## Notes on mean nearest-neighbour distance, Debye temperature and Young's modulus in crystals that contain tungsten

Calculated mean nearest-neighbour distance, Debye temperature and Young's modulus for 10 crystals that contain tungsten (MACE-MPA-0, MACE 0.3.16). The mean atomic mass needs no calculation beyond the formula.

| crystal | structure | mean nearest-neighbour distance (Å) | elastic Debye temperature (K) | Young's modulus (GPa) | mean atomic mass (u) |
|---|---|---|---|---|---|
| W2MoTeO12 | P1 | 1.87 | 495 | 173.6 | 49.0 |
| Nb2RuWO8 | P-1 | 2.05 | 477 | 204.6 | 49.9 |
| TaW2B6 | R-3m | 1.96 | 555 | 377.2 | 68.2 |
| Ta2WMoSi8 | C222 | 2.56 | 587 | 391.3 | 72.2 |
| HfTiWC2 | R3m | 2.16 | 414 | 252.6 | 86.8 |
| WGeSn | C2/m | 2.75 | 334 | 209.3 | 125.1 |
| AgW2 | Fmmm | 2.72 | 212 | 113.1 | 158.5 |
| AlW7 | Cmmm | 2.71 | 347 | 312.6 | 164.2 |
| AgIrW2 | Pmm2 | 2.75 | 290 | 225.6 | 166.9 |
| Ta3W5 | Pmmm | 2.78 | 329 | 307.4 | 182.8 |

The mean atomic mass broadly runs against the Debye temperature: a higher Debye temperature usually comes with a lower mean atomic mass. Against the trend, Ta2WMoSi8 has a mean atomic mass of 72.2 u, higher than the 49.0 u of W2MoTeO12, even though its Debye temperature of 587 K is higher than the 495 K of W2MoTeO12. Averaged over the 3 crystals that contain tantalum, the Debye temperature is 490 K. The remaining crystals average 367 K. WGeSn and Ta3W5 have nearly the same Debye temperature (334 K and 329 K) but clearly different mean atomic masses (125.1 u and 182.8 u). The highest Debye temperature in the table is that of Ta2WMoSi8 (587 K), the lowest that of AgW2 (212 K).